### Sheets that contain selenium compared by electron affinity and mean nearest-neighbour distance

The table lists the electron affinity and mean nearest-neighbour distance of 11 sheets that contain selenium, all calculated with PW91 in SIESTA.

```
crystal       electron affinity (eV)  mean nearest-neighbour distance (Å)
PtSe2                           4.37                                2.555
GeSe                            3.46                                2.585
PtSnSe4                         4.53                                2.588
HfPtSe4                         4.69                                2.596
ZrPtSe4                         4.74                                2.600
GeSn3Se7S                       5.54                                2.675
HfSe2                           4.98                                2.693
ZrSe2                           5.15                                2.712
SnSe2                           5.35                                2.771
BiSbTeSe2                       4.91                                2.951
Bi2Sb2Te3Se3                    4.78                                2.956
```

On the whole, the electron affinity is larger where the mean nearest-neighbour distance is larger, although the rule is not strict. Not every pair fits, however. Compared with GeSn3Se7S, Bi2Sb2Te3Se3 has the larger mean nearest-neighbour distance, 2.956 Å against 2.675 Å, and still its electron affinity of 4.78 eV is smaller than the 5.54 eV of GeSn3Se7S. The 3 crystals that contain tin have a mean electron affinity of 5.14 eV, against 4.63 eV for the others.